Crystals of two elements: Fermi velocity, volume per atom, density of states near the Fermi level and formation energy

Calculated with PBEsol in GPAW 26.7.0, the Fermi velocity, volume per atom, density of states near the Fermi level and formation energy of 8 crystals of two elements are collected in the table below.

| crystal | structure | mean Fermi velocity (×10⁵ m/s) | volume per atom (Å³) | DOS within 0.2 eV of the Fermi level (states/eV per atom) | formation energy (eV/atom) |
|---|---|---|---|---|---|
| Zn3Au | Cu3Au type | 13.346 | 14.616 | 0.24 | -0.1340 |
| AgBi2 | I4/mmm | 9.265 | 25.843 | 0.52 | 0.1033 |
| NbW | CsCl type | 8.256 | 16.458 | 0.58 | -0.0493 |
| AlNi | P4/nmm | 4.929 | 12.336 | 0.58 | -0.4273 |
| MoGe2 | I4/mmm | 4.004 | 14.835 | 0.23 | -0.2591 |
| Zr3Hf | P-6m2 | 3.065 | 22.222 | 0.98 | -0.0018 |
| CoCu3 | Pmm2 | 2.883 | 11.184 | 0.84 | 0.1402 |
| ZrTe | zinc blende | 2.448 | 32.992 | 1.59 | -0.0418 |

The Fermi velocity and the density of states near the Fermi level tend to move in opposite directions: crystals with a higher Fermi velocity mostly show a lower density of states near the Fermi level. With a Fermi velocity of 9.265 ×10⁵ m/s, AgBi2 exceeds MoGe2 (4.004 ×10⁵ m/s) in this respect, yet the density of states near the Fermi level of AgBi2, 0.52 states/eV per atom, is higher than that of MoGe2, 0.23 states/eV per atom.